**Computed band gaps for a set of crystals of space group I-4**

For 9 crystals of space group I-4, the table gives the band gaps as calculated with G0W0@HSE06. The calculations were run in VASP 6.6.1. Before these calculations, the structures had been relaxed with a different method, HSE06. The mean atomic mass follows from the formula of each crystal, so it is known before any calculation is run.

```
crystal,band gap (eV),mean atomic mass (u)
Ga4InSb4P,1.1,91.2
Al2CuAuSe4,1.9,78.8
Mg2SiPbP4,1.9,51.0
SiGeO4,8.8,27.5
Al4InSb4P,1.8,74.1
HfSi5N8,5.2,30.8
InB4Sb4P,1.3,67.6
GeSnO4,6.2,42.6
TiGeO4,7.8,30.7
```

Of the crystals in the table, SiGeO4 has the largest band gap, at 8.8 eV, and Ga4InSb4P has the smallest, at 1.1 eV. As a general tendency, the band gap and the mean atomic mass move in opposite directions: crystals whose band gap is larger usually have a lower mean atomic mass. InB4Sb4P and Al2CuAuSe4 are one counterexample. The band gap of Al2CuAuSe4 (1.9 eV) is larger than that of InB4Sb4P (1.3 eV), but the mean atomic mass of Al2CuAuSe4 (78.8 u) is higher than that of InB4Sb4P (67.6 u). If only the 3 crystals that contain germanium are considered, the mean band gap is 7.6 eV. The remaining crystals give a mean of 2.2 eV.